Table of maximum atomic spin moment, formation energy and volume per atom for crystals that contain silicon

The table below gives the maximum atomic spin moment, formation energy and volume per atom of 10 crystals that contain silicon, as calculated with PBE+U in VASP 6.6.1.

| crystal | max. spin moment of an atom (μB) | formation energy (eV/atom) | volume per atom (Å³) |
|---|---|---|---|
| Gd3MnSi2B5 (Cmcm) | 6.9 | −0.468 | 13.8 |
| Gd3In4Si (I4/mcm) | 7.0 | −0.469 | 25.6 |
| K3NiSi2O7 (P6_3/mmc) | 1.8 | −2.383 | 14.7 |
| Gd3FeSi3 (C2/m) | 7.0 | −0.686 | 20.4 |
| Eu2MgSi2B (Fddd) | 6.8 | −0.230 | 22.1 |
| Gd2Ga6AuSi4 (R-3m) | 6.9 | −0.269 | 20.6 |
| MnSiPbO4 (Pnma) | 4.6 | −2.430 | 14.7 |
| CsVSi3O9 (P-6c2) | 0.0 | −2.901 | 14.3 |
| MnSi2O5 (C2/c) | 4.6 | −2.872 | 10.1 |
| K2VSi3O9 (R3) | 1.0 | −2.933 | 14.8 |

The maximum atomic spin moment and the formation energy broadly rise together: the crystals with a larger maximum atomic spin moment mostly have a higher formation energy. This does not hold for Gd3FeSi3 and Eu2MgSi2B. The maximum atomic spin moment of Gd3FeSi3 is larger (7.0 μB against 6.8 μB), but its formation energy is lower, at −0.686 eV/atom against −0.230 eV/atom.